The following table contains the minimum optical phonon frequency and elastic constant C12 of 11 crystals that contain iridium. All values are calculated, using PET-OMat-S in UPET.

```
crystal,structure,min. optical phonon at Γ (cm⁻¹),C12 (GPa)
Pd2Ir2SiGe,P-6m2,-95.3,352
ZrInIr4,F-43m,-91.5,188
Pt2IrMo3Si3,P3m1,33.3,182
Sr2VIrO6,I4/m,34.2,82
Ti2Ta2NiIr5,P4mm,44.4,299
MnAl2Pt4Ir,R-3m,46.7,213
Ni3Ir3Si2Ge,P-6,71.1,170
NdIrGe3,I4mm,74.9,74
FeIr3,Cu3Au type,102.5,74
Li2IrWO6,R-3,103.6,68
Al4CuIr,I422,114.2,145
```

The elastic constant C12 ranges from 68 GPa for Li2IrWO6 to 352 GPa for Pd2Ir2SiGe. On the whole, the minimum optical phonon frequency is lower where the elastic constant C12 is higher, though the tendency is not strict. Comparing Al4CuIr with NdIrGe3 gives a counterexample. The elastic constant C12 is higher for Al4CuIr (145 GPa against 74 GPa), while the minimum optical phonon frequency is higher (114.2 cm⁻¹ against 74.9 cm⁻¹). For clarity: imaginary phonon frequencies are recorded in the table as negative numbers. A structure with such frequencies is not stable in the form considered. These results do not indicate whether every crystal listed can be prepared, and some are purely hypothetical.